**Computed values for crystals of space group R-3m: mean nearest-neighbour distance and minimum optical phonon frequency**

The table below gives the mean nearest-neighbour distance and minimum optical phonon frequency of 10 crystals of space group R-3m, calculated with PET-OMAD-S+D3(BJ) in UPET 0.3.1.

| crystal | mean nearest-neighbour distance (Å) | min. optical phonon at Γ (cm⁻¹) |
|---|---|---|
| Sb2Te2Se | 2.96 | 53 |
| As2Te2Se | 2.78 | 61 |
| BaCdCl2F2 | 2.46 | -139 |
| BaHgCl2F2 | 2.38 | -111 |
| YInN2 | 2.35 | 129 |
| Y3Sc2N5 | 2.32 | 100 |
| YSc6N7 | 2.24 | 96 |
| ZrRuN2 | 2.16 | 155 |
| ScAl2GaN4 | 2.07 | 136 |
| SiGe5N8 | 1.89 | 154 |

The minimum optical phonon frequency ranges from -139 cm⁻¹ for BaCdCl2F2 to 155 cm⁻¹ for ZrRuN2. Crystals with a higher minimum optical phonon frequency tend to have a smaller mean nearest-neighbour distance. One departure from the tendency involves Sb2Te2Se and BaCdCl2F2. Although Sb2Te2Se has the higher minimum optical phonon frequency of the two, at 53 cm⁻¹ against -139 cm⁻¹, its mean nearest-neighbour distance of 2.96 Å is larger than the 2.46 Å of BaCdCl2F2. Taking the 6 crystals that contain nitrogen separately gives a mean minimum optical phonon frequency of 128 cm⁻¹, while the remaining crystals average -34 cm⁻¹.

A negative entry in the phonon table stands for an imaginary frequency and shows that the structure is not stable in this form.